I calculated the density of states near the Fermi level and work function of 10 films with (100) faces with PBE, using CP2K, and collect the results in the table below. For the geometries, I used structures relaxed beforehand with a different method, PBEsol.

```
crystal        crystal structure                     film  DOS within 0.2 eV of the Fermi level (states/eV per atom)  work function (eV)
IrO2(100)                 rutile                    9.0 Å                                                       0.70               6.306
CuAu(100)                   Pmmn                    8.4 Å                                                       0.35               4.792
TlCu2Te2(100)             I4/mmm                    5.9 Å                                                       0.42               4.749
CoPdGe2(100)                P2_1                    9.5 Å                                                       0.73               4.620
HfNiSi2(100)              Pmn2_1                    5.7 Å                                                       0.59               4.345
Ni7RuSi4(100)               C2/m                    5.1 Å                                                       0.95               4.328
LaIrSi3(100)                I4mm                    8.5 Å                                                       0.48               4.129
Hf3Ge2(100)               P4/mbm                   10.6 Å                                                       0.81               3.935
YMnAl(100)                     –  10 Å, Al at the surface                                                       0.91               3.607
ZrHfC2(100)               P4/nmm                    9.8 Å                                                       0.35               3.428
```

I see no systematic connection between the density of states near the Fermi level and the work function in these data. I find a clear difference in density of states near the Fermi level between HfNiSi2(100) and Ni7RuSi4(100), 0.59 states/eV per atom against 0.95 states/eV per atom, even though their work functions are close at 4.345 eV and 4.328 eV.